The table below lists the degree of spin polarisation near the Fermi level, maximum atomic spin moment, formation energy and density of states near the Fermi level of 15 crystals that contain iron, all calculated with PBEsol in VASP.

\begin{tabular}{lrrrrr}
\hline
crystal & structure & degree of spin polarisation (\%) & max. spin moment of an atom (μB) & formation energy (eV/atom) & DOS within 0.2 eV of the Fermi level (states/eV per atom) \\
\hline
Ti2Fe4PbC & R-3m & 37.0 & 0.929 & 0.247 & 0.9 \\
Fe4CoPd & Pm & 39.3 & 2.684 & 0.059 & 0.8 \\
FeNi2Cu & R3m & 51.0 & 2.312 & 0.038 & 1.0 \\
MnFe5 & P2/m & 44.6 & 2.180 & 0.032 & 1.0 \\
FeCo2Ni & Pmmm & 68.0 & 2.445 & 0.029 & 1.1 \\
FeNi2Pt2 & R-3m & 47.0 & 2.706 & 0.009 & 1.2 \\
MnFe6PdPt2 & P4mm & 13.8 & 2.889 & -0.038 & 0.9 \\
Fe4CoNi5 & P4/mmm & 39.8 & 2.475 & -0.042 & 0.7 \\
Fe3Sn2 & R-3m & 9.6 & 2.056 & -0.051 & 0.6 \\
InFe2P & P2\_1 & 58.4 & 1.443 & -0.094 & 0.7 \\
MnFe2Ni2Pt3 & Pmm2 & 42.7 & 3.244 & -0.151 & 1.0 \\
MnFeAs & P-62m & 64.7 & 2.951 & -0.235 & 0.6 \\
FeNi3B4 & Amm2 & 13.8 & 0.770 & -0.346 & 0.4 \\
MnFeB2 & I-4m2 & 7.5 & 1.595 & -0.498 & 0.7 \\
ScFeBi2O6 & P4/mmm & 77.0 & 2.297 & -1.648 & 0.5 \\
\hline
\end{tabular}

The density of states near the Fermi level ranges from 0.4 states/eV per atom for FeNi3B4 up to 1.2 states/eV per atom for FeNi2Pt2. Crystals with a higher density of states near the Fermi level mostly have a higher formation energy as well. Not every pair follows this. Although FeNi2Pt2 has a higher density of states near the Fermi level than Ti2Fe4PbC (1.2 states/eV per atom against 0.9 states/eV per atom), its formation energy is lower (0.009 eV/atom against 0.247 eV/atom). We see the same departure from the trend for MnFe2Ni2Pt3 and Fe4CoPd. Although MnFe2Ni2Pt3 has a higher density of states near the Fermi level than Fe4CoPd (1.0 states/eV per atom versus 0.8 states/eV per atom), its formation energy (-0.151 eV/atom) is lower than that of Fe4CoPd (0.059 eV/atom).